We calculated the density and volume per atom of 10 crystals that contain arsenic at the MACE-MPA-0 level with MACE 0.3.16. The values are listed in the table below. The mean atomic mass is fixed by the chemical formula and is therefore not a result of the calculations.

| crystal | density (g/cm³) | mean atomic mass (u) | volume per atom (Å³) |
|---|---|---|---|
| AlGa2In9As12 (Cm) | 5.1 | 87.45 | 28.2 |
| Ta4SbAs3O16 (P2) | 6.6 | 55.26 | 13.9 |
| AlGa3AsPN2 (Cm) | 4.8 | 46.26 | 16.1 |
| Al2In3As2P3 (R3m) | 4.2 | 64.12 | 25.2 |
| GaInAs2 (P-4m2) | 5.2 | 83.60 | 26.7 |
| Ga3InAs4 (P3m1) | 5.1 | 77.96 | 25.3 |
| AlGa2In2As5 (Imm2) | 4.9 | 77.07 | 26.0 |
| Ga2BSbAs2 (I-4m2) | 5.4 | 70.31 | 21.6 |
| In6As5P (Cm) | 5.2 | 91.21 | 29.1 |
| Al2Ga2SbAs2P (Aem2) | 4.3 | 62.00 | 24.1 |

The mean atomic mass and the volume per atom are positively correlated in this set, in that a higher mean atomic mass usually goes together with a larger volume per atom. Ta4SbAs3O16 and AlGa3AsPN2 depart from this trend: Ta4SbAs3O16 has the higher mean atomic mass (55.26 u against 46.26 u), yet its volume per atom is smaller (13.9 Å³ against 16.1 Å³). The 6 crystals that contain indium have a mean volume per atom of 26.8 Å³, compared with 18.9 Å³ for the remainder.